We report the density, volume per atom and degree of spin polarisation near the Fermi level of 14 crystals that contain yttrium. Each value was calculated with PBE, as implemented in VASP. These calculations do not establish that every listed crystal can be made. Some are known only on paper.

\begin{tabular}{lrrrr}
\hline
crystal & structure & density (g/cm³) & volume per atom (Å³) & degree of spin polarisation (\%) \\
\hline
LuYCo4 & F-43m & 9.2 & 15.004 & 66 \\
TmYAg2 & Heusler & 8.1 & 24.254 & 73 \\
YZrFe2Co2 & Imm2 & 7.6 & 14.925 & 45 \\
YMnAs2 & P4/nmm & 6.6 & 18.591 & 1 \\
La2YTiO6 & P3m1 & 6.0 & 14.123 & 100 \\
Y2CoO4 & I4/mmm & 6.0 & 11.905 & 73 \\
BaYFeCuO5 & P4mm & 5.9 & 13.207 & 11 \\
SrYCuAgO5 & P4mm & 5.7 & 13.743 & 7 \\
Y2AlFeO6 & Fm-3m & 5.7 & 10.326 & 100 \\
Y2VCrO6 & P4/mmm & 5.6 & 11.219 & 38 \\
CsYMn2O6 & P-6m2 & 5.4 & 13.238 & 19 \\
YMnSi & P4/nmm & 5.2 & 18.366 & 44 \\
Y3TiO6 & Cm & 4.9 & 14.052 & 68 \\
YScFe2O6 & P-3m1 & 4.7 & 12.037 & 22 \\
\hline
\end{tabular}

Ordering the crystals by density does not produce a recognizable trend in the degree of spin polarisation near the Fermi level. The mean degree of spin polarisation near the Fermi level is 21 % among the 3 crystals that contain manganese and 55 % among the rest. La2YTiO6 and BaYFeCuO5 are close in density (6.0 g/cm³ versus 5.9 g/cm³) but differ clearly in degree of spin polarisation near the Fermi level (100 % versus 11 %).